## The Debye temperature, mean nearest-neighbour distance and minimum optical phonon frequency of crystals that contain silicon

Here we compare 13 crystals that contain silicon by their Debye temperature, mean nearest-neighbour distance and minimum optical phonon frequency. The values are not measured but calculated, with SevenNet-l3i5 in SevenNet.

| crystal | structure | elastic Debye temperature (K) | mean nearest-neighbour distance (Å) | min. optical phonon at Γ (cm⁻¹) |
|---|---|---|---|---|
| Zr2TiSiO8 | I-4m2 | 560 | 1.801 | 115.7 |
| Ni3RuSi4 | Pm | 421 | 2.320 | 134.7 |
| VCo2PdSi2 | P2_1/m | 411 | 2.342 | 102.2 |
| NiRuSiGe | Pmn2_1 | 388 | 2.403 | 110.5 |
| HfCoSi2 | Pmma | 375 | 2.435 | 68.7 |
| HfCoNiSi2 | I-4m2 | 347 | 2.381 | 106.1 |
| TiIrRu2Si4 | Pm | 344 | 2.480 | 102.0 |
| Si5Ge6Sn | C2 | 332 | 2.440 | 80.1 |
| Y2Si2S7 | C2/m | 323 | 2.238 | -129.0 |
| LaRu3SiGe | P6_3/mmc | 322 | 2.620 | -53.6 |
| CoNiRu2Si8 | R3m | 298 | 2.354 | 71.7 |
| NiPt3Si3Ge | Pm | 238 | 2.406 | 32.8 |
| SiGeSn2 | P-4m2 | 234 | 2.619 | 74.9 |

There is a tendency for Debye temperature and minimum optical phonon frequency to go together: a higher Debye temperature generally comes with a higher minimum optical phonon frequency. The tendency has exceptions. One is Y2Si2S7, which has a higher Debye temperature than SiGeSn2 (323 K against 234 K) but a minimum optical phonon frequency of -129.0 cm⁻¹, lower than the 74.9 cm⁻¹ of SiGeSn2. Likewise, HfCoSi2 and Si5Ge6Sn do not follow the pattern. The Debye temperature of HfCoSi2 is higher than that of Si5Ge6Sn (375 K and 332 K respectively), whereas its minimum optical phonon frequency is lower (68.7 cm⁻¹ against 80.1 cm⁻¹). The highest minimum optical phonon frequency in the table belongs to Ni3RuSi4, at 134.7 cm⁻¹, and the lowest to Y2Si2S7, at -129.0 cm⁻¹.

A negative entry in this table of phonon frequencies should be read as an imaginary frequency, and it indicates that the structure is unstable in this form.